### The volume per atom and density of states near the Fermi level of crystals that contain tin

In this section we look at 13 crystals that contain tin, whose volume per atom and density of states near the Fermi level were calculated with AM05 in VASP 6.6.1 and are given in the table below. The mean atomic mass listed in the table follows from the formula of each crystal and does not depend on the calculations.

| crystal | structure | volume per atom (Å³) | mean atomic mass (u) | DOS within 0.2 eV of the Fermi level (states/eV per atom) |
|---|---|---|---|---|
| CaLiSn | P-6m2 | 24.533 | 55.2 | 0.41 |
| SnGeSiC | Pmm2 | 18.037 | 57.9 | 0.30 |
| GeSn | P2 | 22.648 | 95.7 | 0.43 |
| Pt4GeSn | P-6m2 | 15.916 | 161.9 | 0.54 |
| Ge6SnPb | P3m1 | 26.734 | 95.2 | 0.13 |
| FeCo2Sn3 | Cmmm | 16.507 | 88.3 | 1.07 |
| TiSn | NiAs type | 21.335 | 83.3 | 0.86 |
| Hf2Sn2Pb3C3 | R3m | 21.111 | 125.2 | 0.52 |
| LiMgSn | half-Heusler | 21.651 | 50.0 | 0.43 |
| Ge2Sn2Pb3C3 | R3m | 21.952 | 104.0 | 0.25 |
| GeSn | zinc blende | 28.938 | 95.7 | 0.04 |
| CoAuSn | I4/mmm | 16.652 | 124.9 | 0.83 |
| Ti2Sn | P6_3/mmc | 17.703 | 71.5 | 0.61 |

The density of states near the Fermi level ranges from 0.04 states/eV per atom for GeSn (zinc blende) up to 1.07 states/eV per atom for FeCo2Sn3. On the whole, crystals with a larger volume per atom tend to have a lower density of states near the Fermi level, although the trend is not without exceptions.

TiSn is one case that doesn't fit. Its volume per atom of 21.335 Å³ is larger than the 15.916 Å³ of Pt4GeSn. Its density of states near the Fermi level of 0.86 states/eV per atom is higher than the 0.54 states/eV per atom of Pt4GeSn. We see the same kind of departure in GeSn (P2) and SnGeSiC. Of the two, GeSn (P2) has the larger volume per atom, with 22.648 Å³ against 18.037 Å³ for SnGeSiC, and yet the density of states near the Fermi level of GeSn (P2), 0.43 states/eV per atom, is higher than that of SnGeSiC, 0.30 states/eV per atom. Although the volume per atom of TiSn, 21.335 Å³, is close to that of LiMgSn, 21.651 Å³, the density of states near the Fermi level of the two is clearly different: 0.86 states/eV per atom against 0.43 states/eV per atom.